For 13 crystals that contain germanium, the volume per atom and density were obtained from PBE calculations carried out with GPAW, and the results are collected in the following table.

```
crystal     structure  volume per atom (Å³)  density (g/cm³)
CaAl2Ge2        P-3m1                22.053              3.6
Sc4GeSnTe8       C222                30.248              5.5
Si5GeC6          P31m                10.841              3.6
TiGeSnC          Pmm2                19.604              5.3
Si4GeC3         P-43m                12.946              3.5
SiGeO4          F-43m                19.610              2.3
SiGe5C2         P-42m                17.224              5.0
Ge8Se5S3         C2/m                21.553              5.2
SrAlGeH          P3m1                19.775              4.0
NiRuGe4          R-3m                16.581              7.5
MnNi2Ge       Heusler                12.235              8.3
BaSrGe6         Fm-3m                23.882              5.7
HfVGe          I4/mmm                16.746             10.0
```

- The volume per atom is largest for Sc4GeSnTe8, with 30.248 Å³, and smallest for Si5GeC6, with 10.841 Å³.
- The values of the volume per atom and the density vary independently of each other in this table, as far as can be seen.
- Density is the mean atomic mass divided by the volume per atom. With the mass in u and the volume in Å³, the quotient multiplied by 1.6605 gives the density in g/cm³.
- Those 4 crystals in the table that contain carbon average 15.154 Å³ in volume per atom, while the others average 20.298 Å³.